For 8 crystals that contain titanium, volume per atom and transverse speed of sound were computed at the HSE06 level using VASP 6.6.1 and are summarized in the table.

\begin{tabular}{lrr}
\hline
crystal & volume per atom (Å³) & transverse speed of sound (km/s) \\
\hline
TiO2 (Fd-3m) & 23.982 & 3.219 \\
TiIrSb (half-Heusler) & 18.968 & 2.706 \\
Ba2TiPbO6 (Fm-3m) & 13.964 & 3.499 \\
Ba2ZrTiO6 (P4mm) & 13.840 & 3.977 \\
Ba2HfTiO6 (P4mm) & 13.620 & 3.772 \\
Ba2ZrTiO6 (Fm-3m) & 13.593 & 4.196 \\
Ba2TiSnO6 (P4mm) & 13.463 & 3.842 \\
SrTiO3 (cubic perovskite) & 11.845 & 4.921 \\
\hline
\end{tabular}

A higher transverse speed of sound is mostly accompanied by a smaller volume per atom. Compared with TiIrSb, TiO2 has a higher transverse speed of sound (3.219 km/s against 2.706 km/s), while its volume per atom is larger (23.982 Å³ against 18.968 Å³). The volume per atom of TiO2, 23.982 Å³, is the maximum of the set. The minimum, 11.845 Å³, belongs to SrTiO3.